For 11 crystals of space group P3m1, the elastic constant C44 and mean nearest-neighbour distance were calculated with PET-OMat-S. The calculations were done in UPET. The table shows the results.

| crystal | C44 (GPa) | mean nearest-neighbour distance (Å) |
|---|---|---|
| ZnCoO2 | 32.18 | 2.001 |
| MgCdCu2O4 | 20.05 | 2.012 |
| Zr3HfNb2N6 | 167.91 | 2.257 |
| Zr3Al2W3C4 | 137.74 | 2.297 |
| Ga2BSbAs2 | 39.02 | 2.319 |
| Mg3Zn3SeS5 | 19.21 | 2.396 |
| Mg4SiSn3P8 | 20.55 | 2.421 |
| NiCuAg | 41.49 | 2.556 |
| In3CoCu | 40.07 | 2.650 |
| CuAgIr | 41.20 | 2.666 |
| Pt2RhIr | 50.61 | 2.712 |

Among these crystals, the mean nearest-neighbour distance is largest for Pt2RhIr, with 2.712 Å. It is smallest for ZnCoO2, with 2.001 Å. Knowing the mean nearest-neighbour distance of a crystal in this table does not help much to guess its elastic constant C44. Compare Zr3Al2W3C4 and Ga2BSbAs2. Their mean nearest-neighbour distance is almost the same, 2.297 Å and 2.319 Å. Their elastic constant C44 is not, with 137.74 GPa for Zr3Al2W3C4 and 39.02 GPa for Ga2BSbAs2.